## Table of calculated minimum direct gap and density for crystals that contain tellurium

The minimum direct gap and density reported here for 17 crystals that contain tellurium are calculated values. They were obtained with the unnamed plane-wave code, using PBEsol. The mean atomic mass is given for reference and is derived from the chemical formula alone.

```
crystal	minimum direct gap (eV)	mean atomic mass (u)	density (g/cm³)
Sr3TeO6 (R-3)	3.674	48.6	5.44
Ba3SrTe4 (Pm-3m)	1.484	126.3	5.17
Zn2BeTeSe2 (P3m1)	1.337	70.9	5.30
Zn5CdTe6 (P31m)	1.109	100.4	5.78
NaSbTe2 (R-3m)	1.035	100.0	5.38
Mg2Cd2HgTeSe4 (C2)	0.883	91.8	5.32
GeTe (wurtzite)	0.725	100.1	5.07
BaTe3 (P-42_1m)	0.713	130.0	6.55
LiIn2CuTe4 (I-4)	0.642	101.3	5.46
ZnPb3Te2Se2 (R3m)	0.569	137.5	8.09
Zn5PbTe5S (P3m1)	0.487	100.3	5.83
Lu2SnTe (I-42d)	0.291	149.1	6.48
Mg2Cd2TeS3 (R3m)	0.273	62.2	4.01
Pb2TeS (Pmmn)	0.269	143.5	8.07
Ga2Ag2TeSe3 (C2)	0.222	90.0	5.84
Zn5TeSeS3 (R3m)	0.216	63.0	4.87
Cd4HgTe4Se (Imm2)	0.181	124.0	6.24
```

The mean atomic masses and densities in the table are broadly correlated: crystals with a higher mean atomic mass mostly show a higher density. This trend is not followed by Ba3SrTe4 and Ga2Ag2TeSe3. For Ba3SrTe4, the mean atomic mass is 126.3 u and the density is 5.17 g/cm³, while for Ga2Ag2TeSe3 they are 90.0 u and 5.84 g/cm³. Thus the mean atomic mass of Ba3SrTe4 is higher, but its density is lower. Although the atoms of Ba3SrTe4 are heavier, Ba3SrTe4 is the less dense of the two, because they take up more room (40.510 Å³ per atom against 25.598 Å³ for Ga2Ag2TeSe3). Of the crystals listed, ZnPb3Te2Se2 has the highest density (8.09 g/cm³) and Mg2Cd2TeS3 the lowest density (4.01 g/cm³).